The table below lists the volume per atom and minimum direct gap of 17 crystals that contain barium, all calculated with PBE in VASP 6.6.1.

```
crystal	volume per atom (Å³)	minimum direct gap (eV)
Ba2WO5 (Pnma)	15.95	2.8
BaBr2 (P-62m)	34.87	3.9
Ba6GeTeN2 (P-6m2)	33.90	0.4
Ba3GaPO7 (P6_3mc)	18.49	3.4
BaSrTi2O6 (Cm)	12.91	2.6
Ba2TaPO6 (Fm-3m)	14.11	1.9
BaBIF4 (F-43m)	19.88	5.0
BaCdSn2O6 (R3)	15.06	1.4
BaNa2Si4 (Ima2)	26.51	1.2
Ba2BiSbO6 (R-3)	16.15	2.6
Ba2H3Se6N (P-62m)	25.07	0.6
BaIF (P4/nmm)	30.14	4.0
Ba4Se3S (Pm-3m)	35.99	2.1
BaGaCuF6 (P312)	16.63	0.5
BaTiSi3O9 (P-6c2)	13.84	3.1
Ba2HN (R-3m)	24.19	1.4
BaHfNCl (R3m)	20.51	0.2
```

Set side by side, the volumes per atom and minimum direct gaps in the table do not follow each other in any obvious way. Looking at volume per atom alone, Ba4Se3S leads with 35.99 Å³, and BaSrTi2O6 trails with 12.91 Å³.